**Work function and mean nearest-neighbour distance of films that contain gallium**

Listed here are 9 films that contain gallium together with their work function and mean nearest-neighbour distance, which were obtained from PBEsol calculations in VASP 6.6.1.

```
crystal          crystal structure                     film  work function (eV)  mean nearest-neighbour distance (Å)
Zr3Ga2(100)                 P4/mbm                   10.9 Å                3.75                               2.7018
Y2Ga3Sn3(111)                    –  11 Å, Ga at the surface                3.78                               2.9874
GaSb(100)                    I-4m2                   21.8 Å                4.29                               2.8088
GaInSb2(010)                    Cm                   11.4 Å                4.30                               2.8709
Al2GaCo2(11-20)               P3m1                    4.0 Å                4.51                               2.3895
MnGaCo2(110)               Heusler                    8.0 Å                4.75                               2.3925
AlGaRu2(110)                P4/mmm                    8.4 Å                4.76                               2.5586
GaNi3(111)                       –   8 Å, Ga at the surface                4.92                               2.4533
Ga2CO(11-20)                  P3m1                    6.6 Å                5.19                               1.9139
```

Moving to entries with a larger work function, one usually finds that the mean nearest-neighbour distance is smaller. An exception is GaInSb2(010): its work function (4.30 eV) is larger than that of Zr3Ga2(100) (3.75 eV), yet its mean nearest-neighbour distance, 2.8709 Å, is larger than that of Zr3Ga2(100) (2.7018 Å).